Computed mean nearest-neighbour distance, density and effective electron mass across crystals of three elements

For 9 crystals of three elements, we calculated the mean nearest-neighbour distance, density and effective electron mass using PBE+D3(BJ) as implemented in GPAW 26.7.0, and the results are collected here.

| crystal | mean nearest-neighbour distance (Å) | density (g/cm³) | electron mass (mₑ) |
|---|---|---|---|
| W4Se7S (P3m1) | 2.5136 | 9.37 | 0.50 |
| ZrSn3S8 (P-3m1) | 2.5750 | 4.36 | 0.65 |
| Ag2SO4 (Fddd) | 1.7440 | 5.31 | 0.46 |
| YTaBr8 (P2) | 2.5533 | 4.64 | 1.69 |
| BaCO3 (R3m) | 1.5874 | 4.32 | 0.96 |
| W4SeS7 (P3m1) | 2.4186 | 8.13 | 0.54 |
| GeSn3S8 (I-42m) | 2.3531 | 3.87 | 0.19 |
| Sn5Se2S8 (P3m1) | 2.6031 | 4.85 | 0.38 |
| Ta2Mo2O11 (R-3m) | 1.8083 | 5.16 | 0.71 |

In this table, the effective electron mass and the mean nearest-neighbour distance show no clear relation. Sn5Se2S8 shows the largest mean nearest-neighbour distance in the table, at 2.6031 Å, while BaCO3 shows the smallest, at 1.5874 Å.